# Electron mean free path at 300 K, mean nearest-neighbour distance and basal-plane phonon-limited resistivity at 300 K computed for crystals of space group I4/mmm

Calculations with r2SCAN in the unnamed plane-wave code give the electron mean free path at 300 K, mean nearest-neighbour distance and basal-plane phonon-limited resistivity at 300 K of the 11 crystals of space group I4/mmm shown in the table.

| crystal | electron mean free path at 300 K (nm) | mean nearest-neighbour distance (Å) | basal-plane phonon-limited resistivity at 300 K (μΩ cm) |
|---|---|---|---|
| BaAl4 | 11.7 | 2.8700 | 17.6 |
| AuPd3 | 11.9 | 2.7978 | 10.8 |
| TaNb2W5 | 22.2 | 2.7803 | 4.0 |
| Pd3Pt | 5.5 | 2.7637 | 12.7 |
| WMo2 | 14.0 | 2.7332 | 5.8 |
| Pt2Sn | 22.0 | 2.7063 | 5.4 |
| TaSi2 | 13.7 | 2.6738 | 9.0 |
| ScCu2 | 11.7 | 2.6569 | 12.0 |
| InNi2Cu | 23.2 | 2.5911 | 6.3 |
| HfCu2Si2 | 13.0 | 2.4088 | 24.1 |
| ZrNi2Si2 | 8.5 | 2.3808 | 16.0 |

The longest electron mean free path at 300 K in the table belongs to InNi2Cu, with 23.2 nm. The shortest belongs to Pd3Pt, with 5.5 nm. As a rule, though not without exception, a crystal with a higher basal-plane phonon-limited resistivity at 300 K has a shorter electron mean free path at 300 K. Compare HfCu2Si2 and Pd3Pt: the basal-plane phonon-limited resistivity at 300 K is 24.1 μΩ cm for HfCu2Si2 and 12.7 μΩ cm for Pd3Pt, so HfCu2Si2 has the higher basal-plane phonon-limited resistivity at 300 K. Its electron mean free path at 300 K, however, is longer: 13.0 nm against 5.5 nm. Another counterexample follows from the values for InNi2Cu and Pt2Sn. The basal-plane phonon-limited resistivity at 300 K is 6.3 μΩ cm for InNi2Cu and 5.4 μΩ cm for Pt2Sn, and the electron mean free path at 300 K is 23.2 nm for InNi2Cu and 22.0 nm for Pt2Sn, so InNi2Cu has the higher basal-plane phonon-limited resistivity at 300 K but its electron mean free path at 300 K is longer.